I ran WC calculations in Quantum ESPRESSO 7.5 for 11 crystals with the cubic Laves structure. The table gives their lattice parameter a, density of states near the Fermi level and density. Unlike the other columns, the mean atomic mass is fixed by the formula.

\begin{tabular}{lrrrr}
\hline
crystal & a (Å) & DOS within 0.2 eV of the Fermi level (states/eV per atom) & mean atomic mass (u) & density (g/cm³) \\
\hline
ZrV2 & 7.2685 & 1.853 & 64.4 & 6.68 \\
ZrCo2 & 6.8090 & 1.225 & 69.7 & 8.80 \\
ZrZn2 & 7.2746 & 1.228 & 74.0 & 7.66 \\
ZrNb2 & 7.7793 & 1.786 & 92.3 & 7.82 \\
TaV2 & 7.0629 & 1.500 & 94.3 & 10.66 \\
ZrMo2 & 7.5426 & 0.534 & 94.4 & 8.77 \\
HfZn2 & 7.2297 & 1.162 & 103.1 & 10.87 \\
TaZn2 & 7.0058 & 0.377 & 103.9 & 12.04 \\
TaNb2 & 7.5893 & 0.783 & 122.3 & 11.15 \\
CaPt2 & 7.6179 & 0.716 & 143.4 & 12.93 \\
ZrW2 & 7.5919 & 0.443 & 153.0 & 13.93 \\
\hline
\end{tabular}

- Crystals with a higher density mostly have a higher mean atomic mass as well. It is a tendency, not a strict rule.
- Against this, ZrCo2 has a higher density than ZrNb2 (8.80 g/cm³ against 7.82 g/cm³). Its mean atomic mass, 69.7 u, is lower than that of ZrNb2, 92.3 u.
- ZrNb2 has the heavier atoms on average. It still comes out less dense than ZrCo2. That is because its atoms take up more room: 19.62 Å³ for ZrNb2, 13.15 Å³ for ZrCo2. With density being mean atomic mass over volume per atom, the volume difference carries it.